**Computed maximum atomic spin moments of crystals of space group Cm**

SIESTA calculations at the PBE level provide the maximum atomic spin moments listed here for 9 crystals of space group Cm. Unlike the other columns, the mean atomic mass comes directly from the formula.

```
crystal      max. spin moment of an atom (μB)  mean atomic mass (u)
MgNiSe2                                  0.70                  60.2
Fe3NiB4                                  1.16                  33.7
Ba2FeNiF8                                3.79                  45.1
Fe3NiP4                                  0.95                  43.8
TiCrCN                                   1.91                  31.5
ZrCrCN                                   2.14                  42.3
MgMnSe2                                  4.56                  59.3
Cs2Ni2I3Cl3                              1.39                  87.0
MnHgSe2                                  4.42                 103.4
```

No clear relation between mean atomic mass and maximum atomic spin moment can be seen in this table. Close in mean atomic mass (60.2 u and 59.3 u), MgNiSe2 and MgMnSe2 are clearly apart in maximum atomic spin moment (0.70 μB and 4.56 μB). The 5 crystals that contain nickel have a mean maximum atomic spin moment of 1.60 μB, the others one of 3.26 μB.